Calculations with LDA in SIESTA gave the mean nearest-neighbour distance, formation energy and density shown below for 12 crystals of three elements. LDA tends to underestimate volumes slightly. The densities are therefore slightly too high.

```
crystal,structure,mean nearest-neighbour distance (Å),formation energy (eV/atom),density (g/cm³)
Ag3Pt3Si2,Pmmm,2.6601,-0.1324,13.5
Ru3Mo3P2,Pm,2.4212,-0.1768,9.8
CuPbSe2,P4/mmm,2.7713,-0.0200,8.0
ZnPbSe2,I4/mcm,2.6676,-0.4834,7.9
TaNb3P4,C2,2.5031,-1.1047,7.9
CoPdSi2,P2_1/m,2.2888,-0.6611,7.3
ZnNi2O4,spinel,1.9193,-1.3353,6.2
MgPbS2,R-3m,2.7039,-1.1006,5.8
BaNiS2,P4/nmm,2.4661,-1.4816,5.3
NbMo3S8,P-6m2,2.4037,-1.2224,5.2
MgZnSe2,P3m1,2.4692,-0.9016,4.3
Ca4As2O,I4/mmm,2.5164,-1.9974,3.6
```

CuPbSe2 has the highest formation energy in the table, -0.0200 eV/atom, and Ca4As2O the lowest, -1.9974 eV/atom. Crystals with a higher formation energy mostly have a higher density as well. MgZnSe2 departs from the tendency relative to ZnNi2O4: a higher formation energy (-0.9016 eV/atom against -1.3353 eV/atom) with a lower density (4.3 g/cm³ against 6.2 g/cm³). Averaged over the 3 crystals that contain selenium, the formation energy is -0.4683 eV/atom. Over the remaining crystals it is -1.0236 eV/atom.